Table of mean nearest-neighbour distance and density for crystals that contain copper

Calculations with PET-MAD-S 1.6 in UPET 0.3.1 gave the mean nearest-neighbour distance and density of the 17 crystals that contain copper listed here. The column of mean atomic masses was obtained from the formulas, not from the calculations.

```
crystal,mean nearest-neighbour distance (Å),mean atomic mass (u),density (g/cm³)
CuAu4 (R-3m),2.7561,170.3,16.9
Cu5Mo (R-3c),2.5458,68.9,9.3
CoNi2Cu3P3 (Amm2),2.2641,51.1,7.4
GaCuSe2 (P4/mmm),2.6210,72.8,6.6
Ba2YCu3O7 (Pmmm),2.0722,51.2,6.4
TaCu3As2I2 (Cmm2),2.4614,96.9,6.3
Cu2HgSiSe3S (Cm),2.3030,78.1,6.0
CuBiS2 (P3m1),2.4157,84.2,6.0
Y2ZnCu (Heusler),3.0414,76.7,5.9
Ga2CuSiN4 (P-6m2),1.8817,35.9,5.8
In3CuAs2Se2 (P-4m2),2.5532,89.5,5.6
Cu2HgSbS4 (I-42m),2.3659,72.2,5.5
SrCuO2 (Cmcm),2.0375,45.8,5.3
In2CuAgSe2S2 (P-4),2.4322,77.9,5.3
CdCu3S4 (P3m1),2.2811,53.9,4.7
MgCuAsCl (I-4m2),2.5386,49.6,4.2
Ba2CuSe3 (P-6),2.5953,95.9,4.0
```

Of the crystals listed, Y2ZnCu had the largest mean nearest-neighbour distance, 3.0414 Å, and Ga2CuSiN4 had the smallest mean nearest-neighbour distance, 1.8817 Å. The crystals with the larger mean nearest-neighbour distance generally also had the higher mean atomic mass. Not every crystal followed this tendency. Y2ZnCu, with a mean nearest-neighbour distance of 3.0414 Å, had a larger mean nearest-neighbour distance than TaCu3As2I2 (2.4614 Å), yet its mean atomic mass of 76.7 u was lower than the 96.9 u of TaCu3As2I2. Calculations of this kind did not show whether all of these crystals can be made, and some of them exist only on paper.